## Crystals that contain tantalum: computed mean nearest-neighbour distance, formation energy and density

For 7 crystals that contain tantalum, the mean nearest-neighbour distance, formation energy and density were calculated with PBEsol using VASP. The values are given below.

| crystal | structure | mean nearest-neighbour distance (Å) | formation energy (eV/atom) | density (g/cm³) |
|---|---|---|---|---|
| TaAlN2O | Fmmm | 1.9699 | -1.00 | 7.1 |
| TaAl2Co | Fmmm | 2.6718 | -0.09 | 8.5 |
| TaInO2 | R-3m | 2.3226 | -1.71 | 9.0 |
| Ta3MoSe6 | R3 | 2.5490 | -0.54 | 9.3 |
| TiTaGe2 | Immm | 2.5957 | -0.36 | 9.7 |
| Ta3Nb5N8 | P3m1 | 2.2138 | -1.37 | 10.9 |
| TaAs | NiAs type | 2.6090 | -0.52 | 12.5 |

The lowest formation energy is obtained for TaInO2 (-1.71 eV/atom) and the highest formation energy for TaAl2Co (-0.09 eV/atom). Formation energy and mean nearest-neighbour distance follow each other loosely: the crystals with a higher formation energy are mostly those with a larger mean nearest-neighbour distance. Exceptions exist, such as TaAlN2O compared with TaInO2. The formation energy of TaAlN2O (-1.00 eV/atom) is higher than that of TaInO2 (-1.71 eV/atom), but its mean nearest-neighbour distance (1.9699 Å) is smaller than 2.3226 Å.